# Carbon-doped crystals: gap between filled and empty levels, substitution energy and maximum atomic spin moment

Listed are 14 carbon-doped crystals with their gap between filled and empty levels, substitution energy and maximum atomic spin moment, all computed at the PBE level in VASP.

| crystal | crystal structure | defect | gap between filled and empty levels (eV) | substitution energy (eV) | max. spin moment of an atom (μB) |
|---|---|---|---|---|---|
| Sn3N4 | P6_3/m | C-doped, cell of 28 atoms | 0.02 | 2.39 | 0.38 |
| Al2Ga3InN6 | P3m1 | C-doped, cell of 36 atoms | 0.00 | 3.00 | 0.26 |
| Si2GeN4 | Pm | C-doped, cell of 28 atoms | 0.55 | 3.05 | 0.36 |
| ZnSiN2 | R3m | C-doped, cell of 28 atoms | 0.00 | 3.18 | 0.20 |
| Si3N4 | P6_3/m | C-doped, cell of 42 atoms | 0.90 | 3.34 | 0.36 |
| TiPN3 | Amm2 | C-doped, cell of 30 atoms | 0.17 | 3.44 | 0.26 |
| YAlInN3 | P3m1 | C-doped, cell of 24 atoms | 0.00 | 3.44 | 0.25 |
| BaSiN2 | Cmce | C-doped, cell of 32 atoms | 0.33 | 3.48 | 0.30 |
| Sr2NCl | R-3m | C-doped, cell of 28 atoms | 0.32 | 3.59 | 0.31 |
| Mg2SiSnN4 | I-4 | C-doped, cell of 32 atoms | 0.52 | 3.61 | 0.34 |
| Ti4SN4O | Cm | C-doped, cell of 30 atoms | 0.50 | 3.78 | 0.26 |
| YScAl4N6 | Cm | C-doped, cell of 36 atoms | 0.51 | 4.25 | 0.32 |
| Zr3Hf3N4O6 | Cm | C-doped, cell of 32 atoms | 0.17 | 4.32 | 0.27 |
| GaAl3N4 | Pm | C-doped, cell of 32 atoms | 0.24 | 4.38 | 0.28 |

Crystals that contain silicon (5 in the table) average 0.46 eV in gap between filled and empty levels, the remaining ones 0.21 eV. As a rule, the maximum atomic spin moment is larger where the gap between filled and empty levels is larger. C-doped Ti4SN4O and C-doped Sn3N4 run against the tendency. C-doped Ti4SN4O has the larger gap between filled and empty levels, 0.50 eV against 0.02 eV, yet the smaller maximum atomic spin moment, 0.26 μB against 0.38 μB. Only neutral defects are considered, and atoms are exchanged with the pure elements in computing their energies.